Values of maximum atomic spin moment and degree of spin polarisation near the Fermi level were computed with PW91 in FLEUR for 10 crystals that contain manganese. They are listed below. Before the calculations, the structures were relaxed using PBE. The mean atomic mass is not a result of the calculations. It follows directly from the chemical formula.

```
crystal     structure  mean atomic mass (u)  max. spin moment of an atom (μB)  degree of spin polarisation (%)
MnFePt6        P4/mmm                160.16                              3.79                             2.62
MnCoPd3Pt3       Pmm2                127.30                              3.89                            31.94
Mn3Ru3Ge2        Amm2                 76.66                              2.57                            12.86
Mn3Co3Ge2        Amm2                 60.86                              1.91                            13.16
Mn3SnC          Pm-3m                 59.11                              1.06                            36.58
MnFeCo6        P4/mmm                 58.05                              2.57                            18.15
MnFe4CoNi2     P4/mmm                 56.83                              2.69                            44.78
Mn3AlC          Pm-3m                 40.76                              1.27                            42.29
MnCoO2       I4_1/amd                 36.47                              3.90                            40.95
MnFe3B4            Pm                 33.21                              1.72                            65.93
```

The degree of spin polarisation near the Fermi level is highest for MnFe3B4 (65.93 %) and lowest for MnFePt6 (2.62 %). Crystals with a higher mean atomic mass mostly have a lower degree of spin polarisation near the Fermi level. One exception is MnCoPd3Pt3. Its mean atomic mass is higher than that of Mn3Co3Ge2 (127.30 u against 60.86 u), but its degree of spin polarisation near the Fermi level, 31.94 %, is higher than that of Mn3Co3Ge2, 13.16 %.